**Crystals of space group R-3 that contain oxygen: elastic constant C33, minimum optical phonon frequency and lattice parameter a**

The table below gives the elastic constant C33, minimum optical phonon frequency and lattice parameter a of 14 crystals of space group R-3 that contain oxygen, as calculated with PBE in the unnamed code.

\begin{tabular}{lrrr}
\hline
crystal & C33 (GPa) & min. optical phonon at Γ (cm⁻¹) & a (Å) \\
\hline
FeAgC2O6 & 66 & 92.34 & 4.842 \\
La2FeBiO6 & 144 & 81.67 & 6.053 \\
VMnB2O6 & 188 & 202.44 & 4.672 \\
Li2NbBiO6 & 191 & 112.71 & 5.266 \\
Sc3GaO6 & 195 & 158.88 & 5.296 \\
Sc4Ti3O12 & 206 & 89.09 & 5.217 \\
Sc3InO6 & 235 & 116.81 & 5.408 \\
GaInO3 & 256 & 124.45 & 5.298 \\
Li2TaSbO6 & 274 & -89.83 & 5.213 \\
MgGeO3 & 276 & 188.02 & 5.011 \\
Li2TaAsO6 & 294 & 66.72 & 5.055 \\
Na2TaAsO6 & 298 & 70.67 & 5.362 \\
Li2TaPO6 & 314 & 110.19 & 4.933 \\
Al3InO6 & 357 & 131.60 & 5.002 \\
\hline
\end{tabular}

At the upper end of the range in elastic constant C33 stands Al3InO6, with 357 GPa. At the lower end stands FeAgC2O6, with 66 GPa. Within this set of crystals, the minimum optical phonon frequency shows no evident dependence on the elastic constant C33. The mean elastic constant C33 is 295 GPa for the 4 crystals that contain tantalum, as against 211 GPa for the rest of the table. Down one group of the periodic table, with all other elements unchanged, the elastic constant C33 falls steadily: Li2TaPO6 314 GPa, Li2TaAsO6 294 GPa, Li2TaSbO6 274 GPa. A similar elastic constant C33, 274 GPa for Li2TaSbO6 and 276 GPa for MgGeO3, is accompanied here by a distinct difference in minimum optical phonon frequency, -89.83 cm⁻¹ as compared with 188.02 cm⁻¹. A negative number among the tabulated phonon frequencies represents an imaginary frequency. It follows that the structure, in the form examined, is not a stable one.